# Change in volume per atom and distance to the site's neighbours of point defects in crystals that contain gallium from calculation

For 10 point defects in crystals that contain gallium, the change in volume per atom and distance to the site's neighbours listed here were calculated with r2SCAN+SOC, using the unnamed code.

| crystal | crystal structure | defect | change in volume (%) | mean distance to neighbours (Å) |
|---|---|---|---|---|
| GaCuSe2 | I-42d | 25% Cd | 6.90 | 2.6398 |
| Ga2AsP | P-4m2 | 25% Hg | 4.63 | 2.5665 |
| GaCuTe2 | I-42d | Zn-doped, cell of 40 atoms | 1.60 | 2.6534 |
| Ga3AlAs4 | P-4m2 | 8.33% Sn, +1% biaxial strain in the (001) plane | 1.50 | 2.6340 |
| Ga3In2Sb5 | R3m | Pb-doped, cell of 30 atoms | 1.31 | 2.9122 |
| Ba3Al3Ga2 | P6_3/mmc | In-doped, cell of 32 atoms | 1.27 | 2.8550 |
| Ta2GaC | P6_3/mmc | In-doped, cell of 32 atoms | 1.22 | 2.9961 |
| Ti10Ga6C | P-31m | 3.33% Ta | 0.16 | 2.6930 |
| GaCuSiSe4 | I-4 | Zn-doped, cell of 35 atoms | 0.09 | 2.4477 |
| GaInTe2 | I4/mcm | 6.25% S | -1.16 | 2.3028 |

At the top of the range in change in volume per atom stands GaCuSe2 with 25% Cd with 6.90 %, while GaInTe2 with 6.25% S, with -1.16 %, sits at the bottom. No clear connection between the change in volume per atom and the distance to the site's neighbours appears in these data.